Below are maximum atomic spin moment and distance to the site's neighbours of 17 point defects in crystals that contain nickel. None of the values is measured. They were computed in Quantum ESPRESSO 7.5 with PBEsol.

```
crystal   crystal structure                      defect  max. spin moment of an atom (μB)  mean distance to neighbours (Å)
NbCo2Ni              P4/mmm                      25% Zr                               0.5                           2.5891
MnNi6Pd              P4/mmm                    4.17% Zn                               3.0                           2.5144
Sr2NiWO6               I4/m                     8.33% N                               1.3                           1.8721
CsRbNiF6              F-43m  Sr-doped, cell of 36 atoms                               0.2                           2.7786
LaNi5                P6/mmm                      10% Zn                               0.2                           2.4390
Al2CoNi              P4/mmm  Zn-doped, cell of 32 atoms                               0.5                           2.5272
Fe2NiPt              P4/mmm                      25% Co                               2.8                           2.5766
NiCO3                  R-3c  Zn-doped, cell of 40 atoms                               1.5                           2.0896
CoNiCu                 P3m1                      25% Li                               1.7                           2.4914
MnNiP                 P-62m                    11.1% Se                               2.2                           2.3456
Ni                      fcc  Pd-doped, cell of 27 atoms                               0.7                           2.5006
FeNi3            Cu3Au type                      25% Zn                               2.8                           2.4891
AlNi              CsCl type  Co-doped, cell of 32 atoms                               0.9                           2.4715
MnNi2Sn             Heusler                      25% Mg                               3.4                           2.6498
Ni2SiO4              spinel  In-doped, cell of 28 atoms                               1.5                           2.0329
CaHfNi10             P6/mmm                      10% Cd                               0.3                           2.5370
FeNi3Pt2             P4/mmm                      25% Ag                               2.8                           2.6481
```

Of the crystals listed, 3 contain manganese. On average, their maximum atomic spin moment is 2.9 μB. For the others it is 1.3 μB. No clear trend links the maximum atomic spin moment to the distance to the site's neighbours here.